### Calculated density of states near the Fermi level, work function and surface energy of films with (010) faces that contain nitrogen

The following values of density of states near the Fermi level, work function and surface energy were computed for 13 films with (010) faces that contain nitrogen. All calculations were performed with r2SCAN in VASP.

| crystal | crystal structure | film | DOS within 0.2 eV of the Fermi level (states/eV per atom) | work function (eV) | surface energy (J/m²) |
|---|---|---|---|---|---|
| Zr3HfNbN5(010) | Imm2 | 6.8 Å | 0.3 | 2.23 | 1.6 |
| ScTi2N3(010) | Immm | 8.6 Å | 0.3 | 2.44 | 1.4 |
| HfTi2CN2(010) | Imm2 | 4.3 Å | 0.5 | 2.61 | 1.7 |
| HfTiCrN3(010) | Imm2 | 6.5 Å | 0.3 | 2.93 | 1.4 |
| ZrHf2TiN4(010) | C2/m | 6.3 Å | 0.5 | 3.25 | 2.9 |
| Ti2CN(010) | Cmmm | 10.6 Å | 0.3 | 3.36 | 1.6 |
| Hf4CN3(010) | C2/m | 6.4 Å | 0.4 | 3.41 | 3.3 |
| Nb4CN(010) | P2_1/m | 7.8 Å | 0.7 | 3.41 | 3.0 |
| Ti3MoN2(010) | Imm2 | 8.3 Å | 0.8 | 3.58 | 2.0 |
| TiNb2N3(010) | Cmcm | 7.6 Å | 0.4 | 3.83 | 2.2 |
| Nb3CN2(010) | Amm2 | 18.3 Å | 0.4 | 4.29 | 3.2 |
| Ta2MoCN2(010) | Amm2 | 4.5 Å | 0.9 | 4.35 | 3.6 |
| TaNbN2(010) | Pmm2 | 7.3 Å | 0.5 | 4.36 | 3.3 |

The largest work function in the table is found for TaNbN2(010), at 4.36 eV, and the smallest work function for Zr3HfNbN5(010), at 2.23 eV. The work function and the surface energy are seen to rise together in most cases, so that crystals with a larger work function tend to show a higher surface energy. The trend does not hold for TiNb2N3(010) and Hf4CN3(010): although TiNb2N3(010) has the larger work function of the two (3.83 eV against 3.41 eV), its surface energy of 2.2 J/m² is lower than the 3.3 J/m² of Hf4CN3(010). Likewise, the tendency is not followed by HfTiCrN3(010) and Zr3HfNbN5(010). For HfTiCrN3(010), a work function of 2.93 eV is found, against 2.23 eV for Zr3HfNbN5(010), while the surface energy of HfTiCrN3(010) (1.4 J/m²) is lower than that of Zr3HfNbN5(010) (1.6 J/m²). The table may be divided into the 5 crystals that contain hafnium and the others. The mean work function is 2.89 eV in the first group and 3.70 eV in the second. If Ti2CN(010) is compared with Nb4CN(010), the values of work function, 3.36 eV and 3.41 eV, are seen to be close, while those of surface energy, 1.6 J/m² and 3.0 J/m², are not.